Crystals of space group P3m1 and their calculated formation energy, volume per atom and density

We used VASP 6.6.1 with r2SCAN+D3(BJ) to calculate the formation energy, volume per atom and density of 14 crystals of space group P3m1, and the table summarizes what came out. The column of mean atomic masses is derived from the formulas, not from the calculations.

| crystal | formation energy (eV/atom) | mean atomic mass (u) | volume per atom (Å³) | density (g/cm³) |
|---|---|---|---|---|
| Ge3C | 0.5298 | 57.48 | 17.0 | 5.6 |
| Ge3Sn | 0.0594 | 84.15 | 25.5 | 5.5 |
| Ga4Au4Se7S | −0.1496 | 103.23 | 25.6 | 6.7 |
| SnPbS4 | −0.3551 | 75.69 | 23.7 | 5.3 |
| Pt5Te3Se6S | −0.4063 | 124.27 | 21.9 | 9.4 |
| Ga4TeSe3 | −0.5896 | 80.43 | 26.0 | 5.1 |
| InB5N6 | −0.6786 | 21.08 | 10.6 | 3.3 |
| Mo2TeSeS2 | −0.7426 | 77.10 | 20.2 | 6.3 |
| SnSeO | −0.8689 | 71.23 | 18.0 | 6.6 |
| ScB5N6 | −0.8704 | 15.25 | 10.4 | 2.4 |
| NbWSe2S2 | −0.9312 | 83.13 | 19.9 | 6.9 |
| Hf2PtTe2Se4 | −0.9793 | 124.79 | 25.4 | 8.2 |
| Nb4TeSe4S3 | −1.0120 | 75.94 | 21.7 | 5.8 |
| Hf2TiTe2Se4 | −1.2499 | 108.44 | 25.9 | 7.0 |

At one end of the range sits Ga4TeSe3, whose volume per atom is 26.0 Å³, and at the other end sits ScB5N6, with 10.4 Å³. As a rule, though not in every case, the crystals with a larger volume per atom are also those with a higher mean atomic mass. Ga4TeSe3 and Pt5Te3Se6S go against this tendency: with a volume per atom of 26.0 Å³, Ga4TeSe3 exceeds Pt5Te3Se6S (21.9 Å³) in this respect, yet its mean atomic mass, 80.43 u, is lower than that of Pt5Te3Se6S, 124.27 u. For the 9 crystals that contain selenium, the mean volume per atom comes to 22.7 Å³, and for the rest it comes to 17.4 Å³. Although the volume per atom is almost identical for Pt5Te3Se6S (21.9 Å³) and Nb4TeSe4S3 (21.7 Å³), the mean atomic mass is 124.27 u for the former and 75.94 u for the latter.